Calculated transverse speed of sound, elastic constant C13 and basal-plane phonon-limited resistivity at 300 K of crystals of three elements

Calculations with PBEsol in the unnamed plane-wave code give the transverse speed of sound, elastic constant C13 and basal-plane phonon-limited resistivity at 300 K for the 10 crystals of three elements in the table below.

```
crystal,structure,transverse speed of sound (km/s),C13 (GPa),basal-plane phonon-limited resistivity at 300 K (μΩ cm)
LaAlGa,P-6m2,3.062,40.9,34.82
In3NiAg,P3m1,2.001,49.8,9.46
ZrVB2,P4/mmm,4.454,67.2,9.64
Ti2GaC,R-3m,4.260,69.0,11.45
Ti2AlCu,P4/mmm,3.495,110.5,24.64
Nb4CN2,I-4m2,4.392,135.0,35.82
V3MoN4,P-6m2,6.160,161.4,10.87
NbCo6Mo,P-6m2,3.784,163.5,16.74
TaW2C3,P-6m2,3.946,171.0,17.92
NbCu6Mo,P4/mmm,2.501,180.5,38.05
```

Knowing the basal-plane phonon-limited resistivity at 300 K of a crystal in this table tells us little about its transverse speed of sound.